**Minimum direct gap, electron affinity and ionisation energy of films that contain silicon**

Calculations with r2SCAN, run in VASP, gave the minimum direct gap, electron affinity and ionisation energy of 7 films that contain silicon, which are listed in the table. The crystal structures had been relaxed beforehand with PBEsol.

| crystal | crystal structure | film | minimum direct gap (eV) | electron affinity (eV) | ionisation energy (eV) |
|---|---|---|---|---|---|
| Si3Ge2(001) | C2/m | 5.3 Å, H-capped | 2.5 | 3.0 | 5.42 |
| SiC(110) | zinc blende | 10.8 Å, H-capped | 2.3 | 3.1 | 5.30 |
| Si3C(100) | Pmn2_1 | 10.0 Å | 0.9 | 4.4 | 4.99 |
| CaMgSi(010) | Pnma | 6.6 Å | 0.4 | 3.5 | 3.74 |
| SiGe(100) | I-4m2 | 3.9 Å, H-capped | 2.3 | 2.9 | 5.13 |
| SiGeN2O(010) | Cm | 4.5 Å | 1.2 | 5.4 | 6.54 |
| SiGeSn(100) | Imm2 | 4.1 Å, H-capped | 2.1 | 3.0 | 5.06 |

Si3Ge2(001) gave the largest minimum direct gap of all the crystals listed (2.5 eV), and CaMgSi(010) gave the smallest minimum direct gap (0.4 eV). A larger minimum direct gap tended to go with a smaller electron affinity in this set. Comparing SiGeN2O(010) with CaMgSi(010) went against the tendency: the minimum direct gap of SiGeN2O(010) was larger (1.2 eV against 0.4 eV), yet its electron affinity was larger (5.4 eV against 3.5 eV).